**Comparing crystals that contain germanium by net spin moments per atom**

For 8 crystals that contain germanium, we calculated the net spin moments per atom with revPBE, using PySCF, and gathered the results in the table. The crystal structures were relaxed beforehand with PBE, a different method from the one used for these values. Mean atomic masses need no calculations of this kind, since the formula fixes them.

```
crystal              mean atomic mass (u)  net moment per atom (μB)
Ti3Co3Si2Ge (P-6)                   49.91                       0.1
Mn6GeSnC2 (P4/mmm)                  54.50                       0.7
TiSi2GeSn2C2 (P3m1)                 54.76                       0.3
Ti3Co3SiGe2 (P-6)                   54.86                       0.1
TiCoGe (P-62m)                      59.81                       0.1
Mn6GePbC2 (P4/mmm)                  63.35                       0.9
EuPd2Ge2 (P4/nmm)                  102.01                       1.4
Gd3AlGe (Pm-3m)                    114.27                       4.3
```

On average, the net spin moment per atom is 0.1 μB for the 4 crystals that contain titanium and 1.8 μB for the others. Look down the table and a trend appears: crystals whose net spin moment per atom is larger usually have a mean atomic mass that is higher. Mn6GeSnC2 and TiCoGe go against this trend. Mn6GeSnC2 has the larger net spin moment per atom (0.7 μB against 0.1 μB), yet its mean atomic mass is lower, at 54.50 u against 59.81 u.